The mean nearest-neighbour distance, density and formation energy of crystals that contain thorium

The table below gives the mean nearest-neighbour distance, density and formation energy of 17 crystals that contain thorium. All values come from PBEsol calculations carried out in the unnamed plane-wave code.

\begin{tabular}{lrrrr}
\hline
crystal & structure & mean nearest-neighbour distance (Å) & density (g/cm³) & formation energy (eV/atom) \\
\hline
ThNi5 & P6/mmm & 2.48 & 10.8 & -0.408 \\
Th2SiGeO8 & I-4m2 & 1.81 & 6.9 & -3.124 \\
Th2SiGeTe2 & P4/mmm & 3.05 & 8.7 & -0.980 \\
Th3Al2GaRh3 & Amm2 & 2.77 & 10.5 & -0.893 \\
ThAl8Pd4 & I4/mmm & 2.66 & 6.9 & -0.708 \\
ThSi & CsCl type & 3.11 & 9.4 & -0.427 \\
ThGa & CsCl type & 3.16 & 10.3 & -0.367 \\
ThGe2 & Cmcm & 2.81 & 9.2 & -0.646 \\
ThFeSe3 & Cmcm & 2.55 & 8.9 & -1.079 \\
Th2Zn17 & R-3m & 2.61 & 8.8 & -0.231 \\
ThAsSe & P4/nmm & 2.96 & 9.1 & -1.467 \\
ThGa & Pnma & 2.84 & 10.2 & -0.531 \\
ThZr2O6 & P-31m & 2.12 & 6.7 & -3.533 \\
ThCd2 & P6/mmm & 3.05 & 10.4 & -0.196 \\
Th3ScAs4 & Pm-3m & 2.93 & 8.6 & -1.324 \\
ThPb2 & P4/nmm & 3.20 & 11.9 & -0.195 \\
ThNi & Pnma & 2.73 & 11.8 & -0.416 \\
\hline
\end{tabular}

For the density, ThPb2 marks the upper end of the table at 11.9 g/cm³, and ThZr2O6 marks the lower end at 6.7 g/cm³. As a rule, though not without exception, the crystals with the higher formation energy also show the higher density. Th2Zn17 and Th3Al2GaRh3 depart from the trend. With a formation energy of -0.231 eV/atom, Th2Zn17 exceeds Th3Al2GaRh3 (-0.893 eV/atom), yet the density of Th2Zn17, 8.8 g/cm³, is lower than that of Th3Al2GaRh3, 10.5 g/cm³.